## Volume per atom and isotopically pure lattice thermal conductivity at 300 K for a set of crystals of space group C2/m that contain oxygen

Here we collect calculated volume per atom and isotopically pure lattice thermal conductivity at 300 K for 6 crystals of space group C2/m that contain oxygen. The calculations used PET-OMAD-S and were run in UPET.

```
crystal,volume per atom (Å³),"lattice thermal conductivity at 300 K, single isotopes (W/(m K))"
Ca2Nb2O7,15.844,4.43
Si3GeO8,8.233,42.31
NaCuO2,11.621,13.78
LiCuO2,9.290,13.60
Ga2O3,10.573,15.08
TiSi3O8,8.452,21.68
```

Crystals with a higher isotopically pure lattice thermal conductivity at 300 K mostly have a smaller volume per atom, though this is a tendency and not a strict rule. The trend does not hold for NaCuO2 and LiCuO2. The isotopically pure lattice thermal conductivity at 300 K is 13.78 W/(m K) for NaCuO2 and 13.60 W/(m K) for LiCuO2, while the volume per atom is 11.621 Å³ and 9.290 Å³ respectively, so the volume per atom of NaCuO2 is larger. Looking at the volume per atom column, the largest value is 15.844 Å³ for Ca2Nb2O7 and the smallest is 8.233 Å³ for Si3GeO8.